Crystals that contain barium: mean nearest-neighbour distances

Below are 15 crystals that contain barium with their mean nearest-neighbour distances. The values come from calculations with SevenNet-l3i5+D3(BJ), run in SevenNet. The mean atomic mass comes from the formula, not from the calculations.

| crystal | mean nearest-neighbour distance (Å) | mean atomic mass (u) |
|---|---|---|
| BaZrSi2O7 (Imma) | 1.9065 | 36 |
| Ba3TaNbO8 (R3m) | 2.0480 | 63 |
| BaSr4Ta2Nb2O15 (P3m1) | 2.0786 | 53 |
| BaCaTi2O6 (P4/mmm) | 2.1085 | 37 |
| Ba2NaTa3O10 (P4/mmm) | 2.1141 | 63 |
| Ba2HfTiO6 (P4mm) | 2.1511 | 60 |
| BaSrZr2O6 (Pmm2) | 2.2333 | 50 |
| BaSnO2 (P2_1/c) | 2.2448 | 72 |
| Ba2ZrHfO6 (Fm-3m) | 2.2680 | 64 |
| BaPb3O4 (Pm) | 2.2944 | 103 |
| BaPbO2 (Pmc2_1) | 2.4372 | 94 |
| Ba2Hf7Se16 (R-3) | 2.7062 | 112 |
| BaClF (P4/nmm) | 2.8465 | 64 |
| BaAgAs (P6_3/mmc) | 2.9364 | 107 |
| Ba2Ge (Pnma) | 3.3238 | 116 |

The mean atomic mass and the mean nearest-neighbour distance tend to rise together. A higher mean atomic mass mostly goes with a larger mean nearest-neighbour distance. The tendency does not hold for Ba3TaNbO8 and BaSrZr2O6. The mean atomic mass of Ba3TaNbO8 is higher (63 u, against 50 u for BaSrZr2O6). Its mean nearest-neighbour distance is smaller (2.0480 Å, against 2.2333 Å). A further exception is BaPb3O4 compared with BaClF. The mean atomic mass of BaPb3O4 is higher, 103 u compared with 64 u. Yet its mean nearest-neighbour distance, 2.2944 Å, is smaller than the 2.8465 Å of BaClF. Ba3TaNbO8 and BaClF have nearly the same mean atomic mass, 63 u and 64 u. Their mean nearest-neighbour distance differs clearly: 2.0480 Å against 2.8465 Å. The mean nearest-neighbour distance is largest for Ba2Ge (3.3238 Å) and smallest for BaZrSi2O7 (1.9065 Å).